We used VASP 6.6.1 with PBEsol to calculate the gap between filled and empty levels, outward shift of the neighbours and maximum shift of a host atom of 10 point defects in crystals that contain silicon. The table shows the values.

| crystal | crystal structure | defect | gap between filled and empty levels (eV) | mean outward shift of neighbours (Å) | max. shift of a host atom (Å) |
|---|---|---|---|---|---|
| Si13Ge | R3m | Si vacancy (site 2 of 13), cell of 41 atoms | 0.000 | −0.5 | 1.1 |
| Si8GeSn3 | Cm | Sn-on-Si antisite (site 4 of 8), cell of 36 atoms | 0.000 | 0.2 | 0.2 |
| SiGe5 | Cm | Si-on-Ge antisite (site 3 of 5), +1.5% biaxial strain in the (11-20) plane, cell of 24 atoms | 0.000 | 0.0 | 0.0 |
| Si5GeSn2 | Amm2 | Si-on-Ge antisite, cell of 32 atoms | 0.040 | 0.0 | 0.0 |
| Si4Ge5Sn | I-4m2 | Sn-on-Si antisite (site 1 of 2), cell of 30 atoms | 0.093 | 0.2 | 0.2 |
| Si5GeN8 | Pm | Si-on-N antisite (site 8 of 8), cell of 28 atoms | 0.247 | 0.3 | 0.5 |
| Si4SnC5 | R3m | Sn-on-Si antisite (site 3 of 4), cell of 40 atoms | 0.773 | 0.2 | 0.2 |
| TiSiC2 | P3m1 | Ti-on-Si antisite (site 4 of 4), cell of 48 atoms | 0.844 | 0.1 | 0.1 |
| SiGeO4 | I4_1md | Si-on-Ge antisite, cell of 48 atoms | 3.033 | −0.1 | 0.1 |
| SiO2 | P3_121 | O vacancy, cell of 26 atoms | 5.440 | −0.3 | 0.7 |

No clear relation between the gap between filled and empty levels and the maximum shift of a host atom is apparent in these data. The mean gap between filled and empty levels is 0.488 eV over the 7 crystals that contain germanium and 2.352 eV over the remaining ones.